## The band gap, electron affinity and ionisation energy of films that contain oxygen

The values in the table come from RPBE calculations in VASP 6.6.1 and give the band gap, electron affinity and ionisation energy of 13 films that contain oxygen. The calculations start from crystal structures relaxed with PBEsol.

```
crystal         crystal structure                     film  band gap (eV)  electron affinity (eV)  ionisation energy (eV)
SiO2(0001)                 P3_221                    7.3 Å          3.755                    4.62                    8.38
SiGeO4(001)                  P2_1                    7.0 Å          2.852                    5.06                    7.91
YTaO4(010)                 P2_1/c                    4.9 Å          4.457                    3.02                    7.48
Sc2TaNbO8(001)               Immm                    6.8 Å          3.144                    3.73                    6.88
Al4SiO8(001)                 C2/m                   22.1 Å          2.742                    3.65                    6.40
ScAlO3(11-20)                 R3c                    7.6 Å          3.817                    2.57                    6.39
Ti5Se2O8(001)                   –  12 Å, Se at the surface          0.496                    5.57                    6.06
PtGeO3(010)                    Cc                   17.6 Å          0.451                    5.18                    5.63
ZrO2(110)                I4_1/amd                    4.2 Å          2.763                    2.36                    5.13
MgO(10-10)               P6_3/mmc                    9.1 Å          3.105                    1.98                    5.08
Ba2LaTaO6(010)               C2/m                   12.1 Å          2.317                    2.44                    4.75
Mg3ZnO4(010)                 C2/m                    4.5 Å          0.708                    3.36                    4.07
Hf3W2O10(001)                   –    8 Å, W at the surface          0.339                    3.32                    3.66
```

YTaO4(010) has the largest band gap in the table, 4.457 eV, and Hf3W2O10(001) has the smallest, 0.339 eV. In most cases, a crystal with a higher ionisation energy also has a larger band gap. SiGeO4(001) and ScAlO3(11-20) go against this tendency: SiGeO4(001) has the higher ionisation energy (7.91 eV against 6.39 eV), yet its band gap is smaller (2.852 eV against 3.817 eV).